Table of volume per atom, formation energy and maximum atomic spin moment for crystals of space group Immm

Calculations with PBE+U in VASP 6.6.1 gave the volume per atom, formation energy and maximum atomic spin moment of 11 crystals of space group Immm, which the table reports.

| crystal | volume per atom (Å³) | formation energy (eV/atom) | max. spin moment of an atom (μB) |
|---|---|---|---|
| Ba2GdZnHg10 | 27.9 | −0.275 | 7.1 |
| EuPtGe2 | 21.2 | −0.733 | 6.7 |
| Gd3Ga8IrRu2 | 18.7 | −0.554 | 6.9 |
| Gd2LuRu4Ge4 | 18.3 | −0.536 | 6.9 |
| SrEu2Ni6As6 | 17.7 | −0.678 | 6.7 |
| BaSrMn4O8 | 14.4 | −2.305 | 3.7 |
| GdAl4Ga2Fe6 | 14.2 | −0.355 | 7.0 |
| GdNb2Fe10 | 13.8 | −0.010 | 7.0 |
| GdCo10Mo2 | 12.8 | −0.021 | 7.0 |
| MnNi2O3 | 10.0 | −1.475 | 4.6 |
| Mg2CoO3 | 9.6 | −2.456 | 2.7 |

As a tendency, the crystals with the larger maximum atomic spin moments also have the higher formation energies. Compared with GdNb2Fe10, Ba2GdZnHg10 has a larger maximum atomic spin moment (7.1 μB against 7.0 μB) but a formation energy that is lower (−0.275 eV/atom against −0.010 eV/atom). This pair runs against the tendency. Splitting the table gives 3 crystals that contain oxygen, with a mean maximum atomic spin moment of 3.7 μB. The other crystals average 6.9 μB.